## Minimum direct gaps for a set of crystals that contain nitrogen

For 13 crystals that contain nitrogen, the minimum direct gaps were computed with HSEsol, using VASP. The results are given in the table. Before these calculations, the structures were relaxed with a different method, PBE. Unlike the other columns, the mean atomic mass follows from the chemical formula and needs no calculation.

```
crystal   structure  mean atomic mass (u)  minimum direct gap (eV)
ZnGeN2         P3m1                 41.51                      0.3
Ge2N2O       Cmc2_1                 37.85                      4.1
YIn2N3        P-3m1                 60.09                      1.7
Zr3Si3N8         Pm                 33.57                      3.0
AlB2N3         Imm2                 15.10                      4.6
CdSiN2         P3m1                 42.13                      0.4
YScN2        P4/mmm                 40.47                      0.9
Ti2N2O       Cmc2_1                 27.95                      3.2
ScN        P6_3/mmc                 29.48                      2.2
YN        rock salt                 51.46                      1.5
ScAlN2       P4/mmm                 24.99                      1.8
Sc7InN8        P2/m                 33.85                      1.4
GaSbN2          R3m                 54.87                      0.9
```

Crystals with a higher mean atomic mass mostly have a smaller minimum direct gap, though this is a tendency and not a strict rule. The trend does not hold for Ge2N2O and ScAlN2. The mean atomic mass is 37.85 u for Ge2N2O and 24.99 u for ScAlN2, while the minimum direct gap is 4.1 eV and 1.8 eV respectively, so the minimum direct gap of Ge2N2O is larger. AlB2N3 has the largest minimum direct gap in the table (4.6 eV), and ZnGeN2 the smallest (0.3 eV).